Table of minimum direct gap, electron affinity and ionisation energy for films with (010) faces

This table collects calculated minimum direct gap, electron affinity and ionisation energy for 12 films with (010) faces, obtained with PBE+D3 in SIESTA. A prior relaxation with PBE provided the crystal structures for these calculations.

```
crystal           crystal structure    film  minimum direct gap (eV)  electron affinity (eV)  ionisation energy (eV)
Cs2BrCl(010)                   C2/m   5.1 Å                      4.7                   0.499                   5.218
Al2AsP(010)                      Cm   7.9 Å                      1.5                   4.110                   5.393
Ca2PbO4(010)                   Pbam  14.9 Å                      1.7                   3.407                   4.912
GaAlP2(010)                  Pmc2_1  20.2 Å                      1.7                   3.955                   5.329
AlInO3(010)                      Cc  12.3 Å                      2.1                   4.421                   6.453
Mg4CdO5(010)                   Immm   6.6 Å                      2.2                   2.678                   4.864
AlGaInAs3(010)                   Cm   8.3 Å                      1.4                   3.696                   5.030
Zn2Cd3TeSe4(010)                 Cm   4.3 Å                      2.3                   3.312                   5.638
Au2S3(010)                     Fdd2   7.2 Å                      0.6                   4.842                   5.263
AlGa3S6(010)                     Cm   3.7 Å                      1.4                   4.071                   5.456
ZnCdHgS3(010)                    Cm   6.1 Å                      1.8                   3.838                   5.665
GaAlN2(010)                      Cm   6.3 Å                      2.3                   3.504                   5.773
```

Most crystals with a larger minimum direct gap show a smaller electron affinity, although the pattern is not strict. AlInO3(010) has a larger minimum direct gap than AlGaInAs3(010) (2.1 eV against 1.4 eV), yet its electron affinity is larger: 4.421 eV against 3.696 eV.